The values below are calculated with HF in VASP 6.6.1 and cover the density and volume per atom of 11 crystals of two elements. The mean atomic mass is fixed by the formula and needs no calculation.

```
crystal,density (g/cm³),volume per atom (Å³),mean atomic mass (u)
PbSe (rock salt),7.34,32.4,143.1
PbS (rock salt),6.79,29.3,119.6
SnTe (CsCl type),6.37,32.1,123.2
CdTe (zinc blende),5.38,37.0,120.0
InAs (Amm2),5.29,29.8,94.9
SiTe (P6/mmm),5.24,24.7,77.8
GaAs (zinc blende),5.12,23.5,72.3
BeTe (zinc blende),4.91,23.1,68.3
InP (zinc blende),4.55,26.6,72.9
AlN (wurtzite),3.29,10.3,20.5
SiF (CsCl type),2.57,15.2,23.5
```

Of all crystals listed, PbSe shows the highest density, at 7.34 g/cm³, while SiF shows the lowest, at 2.57 g/cm³. A higher mean atomic mass largely goes together with a higher density, though not for every pair of crystals. Compared with PbS, SnTe has a higher mean atomic mass (123.2 u against 119.6 u) but a lower density (6.37 g/cm³ against 6.79 g/cm³), contrary to the trend. Compared with PbS, SnTe has heavier atoms but also more room per atom (32.1 Å³ against 29.3 Å³). Because density is the mean atomic mass divided by the volume per atom, the larger volume makes SnTe the less dense of the two.